### Mean nearest-neighbour distance, bulk modulus and elastic constant C13 of crystals of space group P4/mmm that contain oxygen

The mean nearest-neighbour distance, bulk modulus and elastic constant C13 given below for 20 crystals of space group P4/mmm that contain oxygen come from calculations with PBEsol in the unnamed plane-wave code.

| crystal | mean nearest-neighbour distance (Å) | bulk modulus (GPa) | C13 (GPa) |
|---|---|---|---|
| Ba2ZrNbO6 | 2.218 | 173.59 | 91 |
| Ca2ZrTiO6 | 2.118 | 176.68 | 85 |
| Ba3Hf2SnO9 | 2.238 | 163.68 | 85 |
| Ba2ZrPbO6 | 2.270 | 141.55 | 75 |
| Ca2Ti2O5 | 2.080 | 152.13 | 69 |
| NaLaPb2O6 | 2.274 | 119.10 | 74 |
| Ca3ZnO4 | 2.213 | 121.29 | 71 |
| Ba2HfTiO6 | 2.165 | 174.22 | 95 |
| BaHf2PbO6 | 2.236 | 172.73 | 87 |
| ZnCdCu2O4 | 2.179 | 175.44 | 154 |
| SrAgO2 | 2.230 | 106.21 | 29 |
| Ba2TaAlO6 | 2.125 | 171.97 | 106 |
| LuBi2ClO4 | 2.371 | 79.43 | 33 |
| Ba2MnCrO6 | 2.095 | 174.60 | 124 |
| Ba2RuPbO6 | 2.188 | 109.79 | 52 |
| Ba2NbFeO6 | 2.132 | 138.81 | 89 |
| KSrNb2O6 | 2.163 | 191.21 | 88 |
| Ti2GePbO6 | 2.086 | 193.13 | 124 |
| SrHfTi2O6 | 2.053 | 195.91 | 113 |
| MgZn3O4 | 2.120 | 179.29 | 139 |

On the whole, crystals with a higher bulk modulus tend to have a smaller mean nearest-neighbour distance, although the trend is not without exceptions. A counterexample is ZnCdCu2O4, whose bulk modulus (175.44 GPa) is higher than that of Ca2Ti2O5 (152.13 GPa) but whose mean nearest-neighbour distance (2.179 Å) is larger than the value for Ca2Ti2O5 (2.080 Å). The largest mean nearest-neighbour distance in the table belongs to LuBi2ClO4, at 2.371 Å, while SrHfTi2O6 has the smallest, at 2.053 Å.